### Table of density and volume per atom for crystals that contain niobium

For 10 crystals that contain niobium, the density and volume per atom were calculated with PBE. The program used was the unnamed code. The table below shows the results. The column with the mean atomic mass was not calculated. It is obtained from the formula of each crystal.

\begin{tabular}{lrrrr}
\hline
crystal & structure & density (g/cm³) & volume per atom (Å³) & mean atomic mass (u) \\
\hline
Nb5N & I4/m & 8.2 & 16.2 & 80 \\
Nb8H & Fm-3m & 8.1 & 16.9 & 83 \\
NbMo3Te8 & P-6m2 & 7.0 & 27.9 & 117 \\
NbSn2Te3 & P-3m1 & 6.8 & 29.1 & 119 \\
Nb4Si & Pm-3m & 6.6 & 20.2 & 80 \\
MgNb2O4 & Pmma & 5.7 & 11.3 & 39 \\
NaNb2 & fluorite & 5.5 & 21.2 & 70 \\
Ta3NbAl16 & P1 & 5.4 & 16.4 & 53 \\
Nb2O5 & C2/m & 4.4 & 14.3 & 38 \\
NbC2 & P4/mmm & 4.3 & 15.0 & 39 \\
\hline
\end{tabular}

Crystals with a higher density mostly have a higher mean atomic mass as well. This is a tendency, not a strict rule. Nb5N and NbSn2Te3 do not follow this tendency. Nb5N has the higher density (8.2 g/cm³ against 6.8 g/cm³), but its mean atomic mass is lower (80 u against 119 u). The volume per atom explains the result. For NbSn2Te3 it is 29.1 Å³, and for Nb5N it is 16.2 Å³. Because density equals mean atomic mass over volume per atom, the larger volume makes NbSn2Te3 the less dense crystal, although its atoms are heavier. The highest density in the table belongs to Nb5N (8.2 g/cm³), and the lowest to NbC2 (4.3 g/cm³).